# Formation energy and mean nearest-neighbour distance of crystals with the cubic perovskite structure: calculated values

For 18 crystals with the cubic perovskite structure I computed the formation energy and mean nearest-neighbour distance with SevenNet-0 in SevenNet. The table gives the results.

\begin{tabular}{lrr}
\hline
crystal & formation energy (eV/atom) & mean nearest-neighbour distance (Å) \\
\hline
SiPbO3 & -1.7991 & 2.0296 \\
PbTiO3 & -2.3240 & 2.1505 \\
RbMnH3 & 0.0147 & 2.1595 \\
RuPbO3 & -0.9285 & 2.1666 \\
YScO3 & -3.1032 & 2.1777 \\
CaZrO3 & -3.0913 & 2.2536 \\
BaSnO3 & -2.2278 & 2.2672 \\
NaAgF3 & -1.6630 & 2.3529 \\
KAgF3 & -1.8324 & 2.3756 \\
KBaH3 & -0.1567 & 2.5398 \\
CsTlF3 & -2.1887 & 2.5970 \\
BaInF3 & -2.4449 & 2.6071 \\
CsPbF3 & -2.5108 & 2.6528 \\
CsPbCl3 & -1.6052 & 3.1082 \\
CsPbBr3 & -1.4216 & 3.2529 \\
KSnI3 & -0.9876 & 3.3685 \\
CsSnI3 & -1.0898 & 3.3995 \\
CsPbI3 & -1.1444 & 3.4634 \\
\hline
\end{tabular}

The mean nearest-neighbour distance ranges from 2.0296 Å for SiPbO3 to 3.4634 Å for CsPbI3. The formation energy and the mean nearest-neighbour distance do not appear to be related in any clear way here. Along CsPbF3 2.6528 Å, CsPbCl3 3.1082 Å, CsPbBr3 3.2529 Å, CsPbI3 3.4634 Å, one element goes down a group of the periodic table and the mean nearest-neighbour distance goes up throughout.